### Calculated maximum zone-centre phonon frequency without LO shift and minimum optical phonon frequency for crystals that contain silicon

This table lists the maximum zone-centre phonon frequency without LO shift and minimum optical phonon frequency of 13 crystals that contain silicon, as calculated with MACE-MPA-0 in MACE.

```
crystal,"max. phonon at Γ, no LO shift (cm⁻¹)",min. optical phonon at Γ (cm⁻¹)
HfWSi (I4mm),247.03,82
CoPt3Si8 (Cmmm),334.22,44
Rh3Si2 (P-3m1),338.52,172
ZrTaSiN (R3m),343.16,95
CoPtSiGe (P2_1/m),345.36,81
Ni3IrSi4 (R3),346.64,102
ErFeNiSi2 (I-4m2),365.29,124
Ni4PtSi3 (R3),370.39,58
NiPd3Pt4Si8 (Pm),373.78,48
ZrWSi4 (F222),374.70,117
Hf2AlSi2 (Immm),386.71,69
Si7Sn5 (P3m1),392.52,34
TaNbSi4 (P2),395.73,123
```

Minimum optical phonon frequency ranges from 34 cm⁻¹ for Si7Sn5 to 172 cm⁻¹ for Rh3Si2. For this set of crystals, minimum optical phonon frequency and maximum zone-centre phonon frequency without LO shift vary without any clear connection.